The following table reports calculated formation energy, effective electron mass, band gap and volume per atom for 12 crystals that contain aluminium, obtained with PBEsol in VASP 6.6.1.

```
crystal            formation energy (eV/atom)  electron mass (mₑ)  band gap (eV)  volume per atom (Å³)
Al2In3Sb2P3 (Cm)                        -0.20               0.066           0.47                  26.6
Al3In2Sb2As3 (Cm)                       -0.21               0.051           0.58                  27.4
AlGa2In2P5 (Imm2)                       -0.34               0.133           1.21                  22.2
LaAlInN3 (P3m1)                         -0.63               0.462           0.52                  12.8
Al5Ga3In2N10 (Pm)                       -0.64               0.272           1.30                   9.5
AlGa5N6 (Pm)                            -0.77               0.186           2.04                  11.2
Sc2AlInN4 (Fmmm)                        -1.23               0.461           1.28                  10.9
Sc4AlGa3N8 (P3m1)                       -1.25               0.292           2.33                  12.6
ScAlGaN3 (Cc)                           -1.27               1.121           3.11                  11.9
AlAuF4 (Cmmm)                           -2.33               0.785           0.56                  14.2
TaAl2BiO8 (P2)                          -2.41               0.556           1.56                  10.4
KAl2AgF8 (Cmmm)                         -2.99               0.665           3.14                  12.6
```

The largest band gap in the table belongs to KAl2AgF8 (3.14 eV) and the smallest band gap to Al2In3Sb2P3 (0.47 eV). The formation energy and the band gap are inversely correlated: where the formation energy is higher, the band gap is usually smaller. Comparing Al5Ga3In2N10 and AlAuF4 shows a deviation from this behaviour, since Al5Ga3In2N10 combines a higher formation energy (-0.64 eV/atom against -2.33 eV/atom) with a band gap that is larger (1.30 eV against 0.56 eV). A mean band gap of 0.89 eV is found for the 6 crystals that contain indium, and one of 2.12 eV for all others.